# Crystals that contain iodine and their band gaps

The band gaps of 14 crystals that contain iodine were computed with HSE06@PBE in GPAW 26.7.0. The table collects the results. We took the structures from earlier relaxations with PBE. The column for mean atomic mass is derived from the formula alone.

| crystal | structure | mean atomic mass (u) | band gap (eV) |
|---|---|---|---|
| Cs4PbI6 | R-3c | 136 | 4.212 |
| Cs4NbBiI12 | R-3m | 131 | 1.371 |
| Cs2RbI3 | I4/mmm | 122 | 4.700 |
| Cs6I4O | R-3c | 120 | 3.229 |
| RbGeI3 | P2_1/m | 108 | 3.030 |
| Ag2IBr | P4/nmm | 106 | 1.845 |
| Cs3ICl2 | P-6m2 | 99 | 4.607 |
| Cs6IClO2 | P-6m2 | 99 | 3.046 |
| KAgIBr | R3m | 88 | 3.241 |
| CsLi2I3 | Immm | 88 | 4.534 |
| Zn2GeP2I2 | C2 | 74 | 1.451 |
| Na2SbH2I | Pm | 49 | 1.087 |
| Na5I2Cl3 | C2/m | 48 | 4.366 |
| GaI3O9 | P6_3 | 46 | 4.666 |

The largest band gap in the table is that of Cs2RbI3, 4.700 eV. The smallest is that of Na2SbH2I, 1.087 eV. The mean atomic mass shows no clear trend with the band gap.